The values in this table were calculated, not taken from elsewhere: distance to the site's neighbours and change in volume per atom for 7 zinc-doped crystals, from CHGNet 0.3.0 runs in the chgnet package.

| crystal | crystal structure | defect | mean distance to neighbours (Å) | change in volume (%) |
|---|---|---|---|---|
| Al3BAs4 | R3m | Zn-doped, cell of 32 atoms | 2.4466 | -0.259 |
| AlIn6Sb4P3 | R3m | Zn-doped, cell of 42 atoms | 2.5185 | -1.405 |
| AlGa3SbP3 | P3m1 | Zn-doped, cell of 32 atoms | 2.4558 | -0.128 |
| AlCuO2 | R-3m | Zn-doped, cell of 28 atoms | 1.9000 | 0.436 |
| AlGaIn2P4 | R3m | Zn-doped, cell of 32 atoms | 2.4106 | 0.231 |
| Tl3AsSe3 | R3m | Zn-doped, cell of 28 atoms | 2.4253 | 2.931 |
| Cu2SiS3 | Cmc2_1 | Zn-doped, cell of 36 atoms | 2.3797 | 0.793 |

The distance to the site's neighbours and the change in volume per atom tended to move in opposite directions: where the distance to the site's neighbours was larger, the change in volume per atom was mostly smaller. One exception was Zn-doped Tl3AsSe3: its distance to the site's neighbours was larger than that of Zn-doped AlCuO2 (2.4253 Å against 1.9000 Å), yet its change in volume per atom was larger (2.931 % against 0.436 %). Of all the crystals in the table, Zn-doped AlIn6Sb4P3 came out with the largest distance to the site's neighbours, 2.5185 Å, while Zn-doped AlCuO2 came out with the smallest distance to the site's neighbours, 1.9000 Å. I split the table into the 3 crystals that contain phosphorus and the remainder. The mean distance to the site's neighbours was 2.4616 Å for the first group and 2.2879 Å for the second.